## Computed maximum shift of a host atom and outward shift of the neighbours across oxygen vacancies in crystals that contain oxygen

We calculate maximum shift of a host atom and outward shift of the neighbours for 10 oxygen vacancies in crystals that contain oxygen with SevenNet-0+D3(BJ), using SevenNet 0.13.0, and list them below.

| crystal | crystal structure | defect | max. shift of a host atom (Å) | mean outward shift of neighbours (Å) |
|---|---|---|---|---|
| Ba2ZrTiO6 | Fm-3m | O vacancy, cell of 29 atoms | 0.114 | 0.088 |
| ZnSnO3 | R32 | O vacancy (site 1 of 2), cell of 39 atoms | 0.251 | 0.019 |
| ZrHf3O8 | Pmm2 | O vacancy (site 3 of 6), cell of 23 atoms | 0.234 | 0.013 |
| HfO2 | Pca2_1 | O vacancy (4-fold site), cell of 23 atoms | 0.085 | 0.000 |
| YNbO4 | C2/c | O vacancy (4-fold site), cell of 23 atoms | 0.140 | −0.007 |
| SrHfO3 | Pnma | O vacancy (site 1 of 2), cell of 39 atoms | 0.148 | −0.025 |
| Ga4InCu3O8 | Pmm2 | O vacancy (site 2 of 4), cell of 31 atoms | 0.565 | −0.029 |
| Au2O3 | Fdd2 | O vacancy (3-fold site), cell of 29 atoms | 0.612 | −0.068 |
| Hg2SO4 | P2/c | O vacancy (site 1 of 2), cell of 27 atoms | 1.096 | −0.347 |
| AgNO2 | Imm2 | O vacancy, cell of 31 atoms | 0.850 | −0.639 |

The largest outward shift of the neighbours belongs to the O vacancy in Ba2ZrTiO6 (0.088 Å), the smallest to the O vacancy in AgNO2 (−0.639 Å). As a rule, where the outward shift of the neighbours is larger, the maximum shift of a host atom is smaller. Not every pair follows the rule. The outward shift of the neighbours of the O vacancy in ZnSnO3 is larger than that of the O vacancy in YNbO4, 0.019 Å against −0.007 Å, yet its maximum shift of a host atom, 0.251 Å, is larger than that of the O vacancy in YNbO4, 0.140 Å.